Substitution energy and change in volume per atom calculated for point defects in crystals that contain sulfur

Here we turn to 10 point defects in crystals that contain sulfur, whose substitution energy and change in volume per atom were calculated with r2SCAN+SOC. All calculations were made in the unnamed code, and the table below sets out the results.

```
crystal    crystal structure                      defect  substitution energy (eV)  change in volume (%)
PaSO            half-Heusler   N-doped, cell of 24 atoms                    -3.187                  -1.6
ZnS                   P6_3mc  Be-doped, cell of 32 atoms                    -0.252                  -1.8
TiS                NiAs type  Zr-doped, cell of 36 atoms                    -0.036                   1.3
NaLuS2                  R-3m   K-doped, cell of 28 atoms                     0.151                   2.5
Cu2S                    Cmcm   P-doped, cell of 24 atoms                     0.745                  -0.1
BeAg2SiS4                I-4   B-doped, cell of 40 atoms                     1.956                  -2.2
NbS                NiAs type  Te-doped, cell of 36 atoms                     2.441                   2.8
Cu2ZnSnS4                I-4  Re-doped, cell of 32 atoms                     3.341                   2.6
InS                     Pnnm  Zn-doped, cell of 32 atoms                     3.856                  -9.2
CuSbS2                  Pnma   C-doped, cell of 32 atoms                     4.242                  -1.8
```

The change in volume per atom spans a range from -9.2 % for Zn-doped InS up to 2.8 % for Te-doped NbS. If one sorts the table by substitution energy, the change in volume per atom shows no clear pattern along the list.

The energies below are for neutral defects, with the pure elements serving as the source and sink of atoms.